Here we have calculated the volume per atom and density of states near the Fermi level for 11 crystals that contain molybdenum, using TM as the method and VASP 6.6.1 as the program, and collected the results in a table. The values of mean atomic mass are not outcomes of the calculations but follow from the formula of each crystal.

| crystal | structure | mean atomic mass (u) | volume per atom (Å³) | DOS within 0.2 eV of the Fermi level (states/eV per atom) |
|---|---|---|---|---|
| MoB3 | R-3m | 32 | 9.1 | 0.115 |
| Ta2WMoP4 | Pmm2 | 96 | 14.9 | 0.381 |
| Ta3MoC4 | Pm-3m | 86 | 10.9 | 0.396 |
| AlMo3 | Pm-3n | 79 | 15.1 | 0.457 |
| WMoN2 | P-6m2 | 77 | 10.2 | 0.536 |
| Ta2WMoC4 | Pmm2 | 86 | 10.9 | 0.542 |
| GaMo2C | P6_3/mmc | 68 | 13.1 | 0.567 |
| AlMo3 | Fm-3m | 79 | 15.2 | 0.835 |
| Pd2Mo | I4/mmm | 103 | 15.0 | 0.867 |
| NbPtMo2 | P4/mmm | 120 | 15.9 | 1.011 |
| PtMo3 | Pm-3n | 121 | 15.4 | 1.035 |

If we sort the table by density of states near the Fermi level, PtMo3 comes out on top with 1.035 states/eV per atom, and MoB3 sits at the bottom with 0.115 states/eV per atom. There is a clear trend between the density of states near the Fermi level and the volume per atom. On the whole, the crystals with a higher density of states near the Fermi level also show a larger volume per atom. The comparison of WMoN2 with Ta2WMoP4 goes against the trend. Although WMoN2 has the higher density of states near the Fermi level of the two, 0.536 states/eV per atom rather than 0.381 states/eV per atom, its volume per atom is smaller: 10.2 Å³ against 14.9 Å³.